**Results for crystals of space group Cm: band gaps**

We calculated the band gaps of 11 crystals of space group Cm with PBEsol+D3 in GPAW 26.7.0 and give the results in the table. Structural relaxation was done first, with PBEsol, and the calculations here were run on the resulting structures. The mean atomic mass needs no calculation of the crystal. It is fixed by the chemical formula.

```
crystal	band gap (eV)	mean atomic mass (u)
Mg2Al3InO8	2.979	27
Al2GaInN4	1.715	37
Al5GaAs3P3	1.290	44
AlGa5P6	1.432	47
Ga5As3P2	0.994	64
Al7GaSb4As4	0.457	65
AlIn3SbP3	0.000	73
In4AsP3	0.288	78
Ga5InSb3As3	0.000	88
GaIn3As4	0.000	89
Al2Ga3InSb6	0.000	92
```

Averaged over the 4 crystals that contain antimony, the band gap is 0.114 eV. Over the rest it is 1.243 eV. As a tendency, the crystals with the higher mean atomic masses are those with the smaller band gaps, with some exceptions. One case against the tendency: AlGa5P6 has a mean atomic mass of 47 u and Al5GaAs3P3 one of 44 u, but the band gap of AlGa5P6 (1.432 eV) is larger than that of Al5GaAs3P3 (1.290 eV).